The following values of mean nearest-neighbour distance and surface energy for 15 films with (111) faces are calculated, not measured. The calculations used SevenNet-l3i5 as implemented in SevenNet.

```
crystal        crystal structure    film  mean nearest-neighbour distance (Å)  surface energy (J/m²)
NbCo3(111)            Cu3Au type   8.3 Å                                 2.53                    1.8
Fe3Pt(111)            Cu3Au type   4.2 Å                                 2.38                    1.1
TaAg3(111)            Cu3Au type   4.8 Å                                 2.82                    0.8
NiSi2(111)              fluorite  12.4 Å                                 2.33                    1.0
Mg2Si(111)          antifluorite   3.7 Å                                 2.72                    0.6
Cu(111)                      fcc   8.3 Å                                 2.55                    1.4
SnF2(111)               fluorite   6.7 Å                                 2.26                    0.0
NiCu2(111)              fluorite  12.7 Å                                 2.34                    1.1
FeNi3(111)            Cu3Au type   4.0 Å                                 2.40                    1.7
Rb2TeCl6(111)              Fm-3m   6.1 Å                                 2.76                    0.0
CaF2(111)               fluorite   9.4 Å                                 2.37                    0.4
Fe3Pd(111)            Cu3Au type   6.4 Å                                 2.47                    1.7
Ti3Ag(111)            Cu3Au type   7.0 Å                                 2.82                    1.0
Au(111)                      fcc   7.1 Å                                 2.95                    0.8
Rh(111)                      fcc   6.6 Å                                 2.72                    1.8
```

The mean nearest-neighbour distance shows no obvious dependence on the surface energy across the table. Among the 3 crystals that contain iron, the surface energy averages 1.5 J/m². Among the remaining crystals it averages 0.9 J/m².